# Mean nearest-neighbour distance and density of states near the Fermi level for a set of films that contain tin

Listed: mean nearest-neighbour distance and density of states near the Fermi level of 10 films that contain tin, computed with PBEsol in the unnamed plane-wave code.

```
crystal	crystal structure	film	mean nearest-neighbour distance (Å)	DOS within 0.2 eV of the Fermi level (states/eV per atom)
NiSn(001)	Pnma	8.7 Å	2.5200	0.60
Ni3Sn3Bi(010)	Cm	8.2 Å	2.5565	0.67
CoRu2Sn(110)	Heusler	6.5 Å	2.5568	1.65
Nb3Si3SnAs2(100)	–	10 Å, Sn at the surface	2.5806	0.50
CoCu2Au3Sn6(10-10)	P-3m1	10.8 Å	2.6113	0.54
CoCuSn4(101)	P4/mmm	10.8 Å	2.6408	0.52
CuSn4(110)	Ccce	11.1 Å	2.6552	0.46
SnTeSe(11-20)	P3m1	10.3 Å	2.7415	0.45
SiSn2Pb(010)	P2_1/m	4.4 Å	2.7714	0.47
GaSn2Bi3(001)	–	10 Å, Ga at the surface	2.9477	0.49
```

At 2.9477 Å, the mean nearest-neighbour distance of GaSn2Bi3(001) is the largest in the table. The smallest is that of NiSn(001), at 2.5200 Å. A tendency is seen: as the density of states near the Fermi level rises, the mean nearest-neighbour distance mostly falls. The trend is not followed by CoRu2Sn(110) and NiSn(001). The density of states near the Fermi level of CoRu2Sn(110) is higher (1.65 states/eV per atom, against 0.60 states/eV per atom for NiSn(001)), while the mean nearest-neighbour distance of CoRu2Sn(110), at 2.5568 Å, is larger than the 2.5200 Å of NiSn(001).